Calculations with HSE06 in the unnamed plane-wave code give the maximum atomic spin moments of the 7 crystals that contain yttrium listed in the table below. All crystal structures were first relaxed with a different method, namely PBE, and then used in these calculations. The mean atomic mass in the table is not a result of the calculations. It follows directly from the formula.

\begin{tabular}{lrrr}
\hline
crystal & structure & mean atomic mass (u) & max. spin moment of an atom (μB) \\
\hline
Y2Mn2N3Cl3 & P-6m2 & 44 & 4.1 \\
LaYFe2O6 & P4/mmm & 44 & 4.0 \\
YFeO3 & cubic perovskite & 39 & 4.0 \\
CsYCr2O6 & P4/mmm & 42 & 1.9 \\
RbYCr2O6 & P4/mmm & 37 & 1.8 \\
RbYV2O6 & P4/mmm & 37 & 0.9 \\
YTiAl2O6 & Imm2 & 29 & 0.7 \\
\hline
\end{tabular}

A larger maximum atomic spin moment mostly goes together with a higher mean atomic mass in this table, although some crystals depart from this. Compare YFeO3 with CsYCr2O6. The maximum atomic spin moment is 4.0 μB for YFeO3 and 1.9 μB for CsYCr2O6, so that of YFeO3 is larger. Even so, the mean atomic mass of YFeO3, 39 u, is lower than that of CsYCr2O6, 42 u.